Table of calculated band gap, ionisation energy and electron affinity for films with (001) faces that contain silicon

The table below lists the band gap, ionisation energy and electron affinity of 7 films with (001) faces that contain silicon, calculated at the LDA level with VASP. The crystal structures used in these calculations had previously been relaxed at the PBEsol level.

| crystal | crystal structure | film | band gap (eV) | ionisation energy (eV) | electron affinity (eV) |
|---|---|---|---|---|---|
| SiGeO4(001) | P-42_1m | 5.6 Å | 2.7 | 8.350 | 5.63 |
| SiO2(001) | P4_12_12 | 8.8 Å | 3.5 | 8.338 | 4.81 |
| ZrSiO4(001) | I4_1/a | 5.2 Å | 4.1 | 7.715 | 3.58 |
| Si(001) | diamond | 9.5 Å, H-capped | 1.2 | 5.189 | 4.02 |
| Si3Ge2(001) | C2/m | 10.6 Å, H-capped | 1.2 | 4.997 | 3.85 |
| SiGe(001) | Pmma | 22.2 Å, H-capped | 0.6 | 4.623 | 4.04 |
| CaMgSi(001) | Pnma | 8.2 Å | 0.2 | 2.864 | 2.68 |

The band gap ranges from 0.2 eV for CaMgSi(001) to 4.1 eV for ZrSiO4(001). Across the table, the ionisation energy generally follows the band gap: where the band gap is larger, the ionisation energy is usually higher too. This trend does not hold for every pair, however. Of ZrSiO4(001) and SiGeO4(001), ZrSiO4(001) has the larger band gap (4.1 eV against 2.7 eV), yet its ionisation energy (7.715 eV) is lower than that of SiGeO4(001) (8.350 eV). Averaged over the 3 crystals that contain oxygen, the band gap is 3.4 eV, compared with 0.8 eV for the others.